Computed surface energy and mean nearest-neighbour distance of films with (11-20) faces

The table below lists 6 films with (11-20) faces with their surface energy and mean nearest-neighbour distance, all calculated with CHGNet 0.3.0 in the chgnet package.

```json
[
  {"crystal": "NaBiS2(11-20)", "crystal structure": "R-3m", "film": "8.1 Å", "surface energy (J/m²)": 0.1, "mean nearest-neighbour distance (Å)": 2.68},
  {"crystal": "AlSb(11-20)", "crystal structure": "wurtzite", "film": "4.4 Å", "surface energy (J/m²)": 0.4, "mean nearest-neighbour distance (Å)": 2.63},
  {"crystal": "Y2ZnNiO6(11-20)", "crystal structure": "R-3", "film": "10.9 Å", "surface energy (J/m²)": 0.6, "mean nearest-neighbour distance (Å)": 1.98},
  {"crystal": "Al2CO(11-20)", "crystal structure": "P-6m2", "film": "6.9 Å", "surface energy (J/m²)": 0.8, "mean nearest-neighbour distance (Å)": 1.93},
  {"crystal": "AgRu(11-20)", "crystal structure": "R-3m", "film": "5.4 Å", "surface energy (J/m²)": 1.0, "mean nearest-neighbour distance (Å)": 2.55},
  {"crystal": "AlN(11-20)", "crystal structure": "wurtzite", "film": "4.7 Å", "surface energy (J/m²)": 1.7, "mean nearest-neighbour distance (Å)": 1.83}
]
```

There is a tendency for a higher surface energy to come with a smaller mean nearest-neighbour distance, with some exceptions. One exception is AgRu(11-20) compared with Y2ZnNiO6(11-20): AgRu(11-20) has the higher surface energy of the two (1.0 J/m² against 0.6 J/m²), yet its mean nearest-neighbour distance is larger (2.55 Å against 1.98 Å). For the surface energy, the range runs from 0.1 J/m² for NaBiS2(11-20) up to 1.7 J/m² for AlN(11-20).